The table lists 18 crystals of three elements together with their minimum direct gaps, as calculated with r2SCAN in GPAW. The mean atomic mass in the table follows from the formula alone, so no calculation was needed for it.

```
crystal   structure  mean atomic mass (u)  minimum direct gap (eV)
Pb2TeSe        P4mm                155.24                     0.64
HgPb3S4        P3m1                118.80                     1.21
Y2GeTe4       I-4m2                108.69                     0.81
Zn2CdTe3     C222_1                104.33                     1.55
AgBiS2         R-3m                 95.24                     1.51
Cd3SeS2        P3m1                 80.05                     1.14
K2Sn2Se5       C2/c                 78.94                     1.51
Sr3CaSe4      Pm-3m                 77.35                     2.65
HfSnO4         Cmmm                 60.20                     3.09
Zn2CdS3      Cmc2_1                 56.56                     2.26
Zr2HfO6      I4/mmm                 50.77                     4.17
TaNbO5         Immm                 50.55                     2.51
NaInS2        I-42d                 50.48                     2.51
GeSnO4       P6_3mc                 42.56                     2.90
VAgO3           R-3                 41.36                     1.70
Mg3Zn3P4      P-43m                 39.30                     1.19
TiGeO4         Pnc2                 30.75                     3.18
Al7InN8        Cmmm                 25.98                     4.40
```

On the whole, the mean atomic mass goes down as the minimum direct gap goes up, although some crystals may not fit the trend. Compare Sr3CaSe4 with Mg3Zn3P4. The minimum direct gap is larger for Sr3CaSe4 (2.65 eV against 1.19 eV), but the mean atomic mass of Sr3CaSe4 is higher (77.35 u against 39.30 u).